Calculations with VASP 6.6.1 at the PBEsol level furnish the density and density of states near the Fermi level of the 16 crystals that contain carbon collected in the following table. The mean atomic mass is not a result of the calculations but follows directly from the chemical formula.

\begin{tabular}{lrrrr}
\hline
crystal & structure & density (g/cm³) & mean atomic mass (u) & DOS within 0.2 eV of the Fermi level (states/eV per atom) \\
\hline
Lu6ZnSnC2 & P4/mmm & 10.1 & 125.79 & 0.38 \\
Lu6ZnInC2 & P4/mmm & 10.0 & 125.40 & 0.69 \\
Ta3C2 & P6\_3/mmc & 14.4 & 113.37 & 0.58 \\
Ta4Ge2SnC3 & P3m1 & 10.1 & 102.38 & 0.50 \\
HfWC2 & R-3m & 14.5 & 96.59 & 0.27 \\
HfTa3C4 & Pm-3m & 14.2 & 96.17 & 0.28 \\
Hf2Nb3C5 & R-3m & 10.1 & 69.58 & 0.30 \\
TaNb4C5 & Amm2 & 9.0 & 61.26 & 0.82 \\
GeSn3C4 & R3m & 6.5 & 59.60 & 0.17 \\
Cd2Fe3Co3C2 & P4mm & 9.0 & 59.32 & 0.85 \\
Ti2Ru2CN & I-4m2 & 7.8 & 53.98 & 0.72 \\
Nb4C3N & Pm-3m & 8.0 & 52.71 & 0.37 \\
Ti4TaC2N3 & R3m & 7.4 & 43.85 & 0.37 \\
Si3SnC4 & Pm & 3.0 & 31.38 & 0.21 \\
SiC & Ama2 & 3.0 & 20.05 & 0.18 \\
CaC6 & Pm-3m & 3.1 & 16.02 & 0.53 \\
\hline
\end{tabular}

The density and the mean atomic mass broadly rise together: where the one is higher, the other is usually higher as well. Compare HfWC2 with Lu6ZnSnC2. With 14.5 g/cm³ against 10.1 g/cm³, HfWC2 has a higher density, yet its mean atomic mass of 96.59 u is lower than the 125.79 u of Lu6ZnSnC2. With a volume per atom of 20.58 Å³, against 11.07 Å³ for HfWC2, Lu6ZnSnC2 is the less dense crystal, and this difference accounts for the result despite the heavier atoms of Lu6ZnSnC2. The tendency is also broken by HfTa3C4 and Lu6ZnInC2. Of the two, HfTa3C4 has the higher density, 14.2 g/cm³ as against 10.0 g/cm³, while its mean atomic mass (96.17 u) is nonetheless lower than that of Lu6ZnInC2 (125.40 u). Lu6ZnInC2 has the heavier atoms, yet it is the less dense of the two. The explanation lies in the room they occupy: the volume per atom is 20.81 Å³ for Lu6ZnInC2, against 11.22 Å³ for HfTa3C4. With densities of 10.0 g/cm³ and 10.1 g/cm³, Lu6ZnInC2 and Hf2Nb3C5 are hardly distinguishable in this respect, yet the mean atomic mass is 125.40 u for the one and 69.58 u for the other. A mean density of 12.9 g/cm³ is found for the 3 crystals that contain hafnium, and one of 7.8 g/cm³ for the remaining crystals. The calculations leave open whether every crystal considered here can be produced, and certain of them are known only as hypothetical structures.